# Band gap and effective electron mass of crystals that contain oxygen

Using LDA+U in VASP, we obtained the band gap and effective electron mass of 14 crystals that contain oxygen. The table shows them. Structural relaxation was done separately, with PBEsol. The mean atomic mass follows directly from the composition. It is not computed.

\begin{tabular}{lrrrr}
\hline
crystal & structure & mean atomic mass (u) & band gap (eV) & electron mass (mₑ) \\
\hline
SiCO4 & P2\_1 & 17.3 & 6.2 & 0.59 \\
Mn4ZnCdO8 & F222 & 37.5 & 1.5 & 1.02 \\
Mg2Pd3O8 & P6\_3mc & 38.1 & 0.7 & 1.37 \\
TiTeO4 & Cmmm & 39.9 & 1.1 & 0.45 \\
ScInCu2O4 & C2/m & 43.9 & 1.4 & 0.47 \\
ZrTiSn2O6 & P4/mmm & 47.3 & 1.5 & 0.25 \\
ZrCuWO6 & P4\_2nm & 48.3 & 1.6 & 2.43 \\
Sr3TeO6 & R-3 & 48.6 & 3.2 & 0.45 \\
Sr2HfTiO6 & I4/m & 49.8 & 3.0 & 0.75 \\
Mg2Pt3O8 & P6\_3mc & 58.6 & 1.0 & 1.34 \\
ZrTiPb2O6 & P4/mmm & 64.9 & 2.2 & 0.27 \\
ZrTiPb2O6 & Cm & 64.9 & 2.7 & 0.34 \\
BaSn2PbO6 & P4/mmm & 67.8 & 1.1 & 0.23 \\
In2Pb3O5F2 & I4/mmm & 80.8 & 1.8 & 0.48 \\
\hline
\end{tabular}

For band gap, SiCO4 stands at the top with 6.2 eV. Mg2Pd3O8 stands at the bottom with 0.7 eV. Band gap and effective electron mass vary without a clear pattern across the table.